# Calculated net spin moments per atom for crystals that contain platinum

Calculations with LDA in SIESTA 5.4.2 give the net spin moments per atom of the 19 crystals that contain platinum shown in the table. These calculations start from structures relaxed with PBE. The mean atomic mass follows from the formula alone and is not computed.

| crystal | structure | mean atomic mass (u) | net moment per atom (μB) |
|---|---|---|---|
| NiPt3 | Cu3Au type | 161.0 | 0.319 |
| MnPt3 | Cu3Au type | 160.0 | 1.057 |
| FeCo3Pt4 | P-4m2 | 126.6 | 1.132 |
| ScTaFe3Pt3 | P-4m2 | 122.3 | 0.710 |
| Co2PdPt | Pmmm | 104.8 | 1.101 |
| Ni2PdPt | Pmmm | 104.7 | 0.482 |
| Fe2PdPt | P4mm | 103.3 | 1.553 |
| Fe2PdPt | P4/mmm | 103.3 | 1.640 |
| CoCu2Pt | Cmmm | 95.3 | 0.500 |
| Co2NiPt | Cmmm | 92.9 | 1.118 |
| Ni3Pt | Cu3Au type | 92.8 | 0.546 |
| MnCo2Pt | Pmm2 | 92.0 | 1.501 |
| Fe2Ni3Pd2Pt | Pmm2 | 87.0 | 1.126 |
| Ni9PdPt2 | P4/mmm | 85.4 | 0.591 |
| Co2Cu4PtRu | P4mm | 83.5 | 0.219 |
| Fe2Ni6Pd3Pt | Pmm2 | 81.5 | 0.924 |
| CoNi9Pt2 | P4/mmm | 81.4 | 0.679 |
| Fe2Ni8PdPt | Pm | 73.6 | 0.939 |
| Fe2Ni9Pt | P4/mmm | 69.6 | 0.948 |

Within this set, the net spin moment per atom does not follow the mean atomic mass in any clear way. Of all entries, Fe2PdPt (P4/mmm) has the largest net spin moment per atom (1.640 μB) and Co2Cu4PtRu the smallest (0.219 μB). The calculations leave open whether each of these crystals can be made. Some exist only on paper.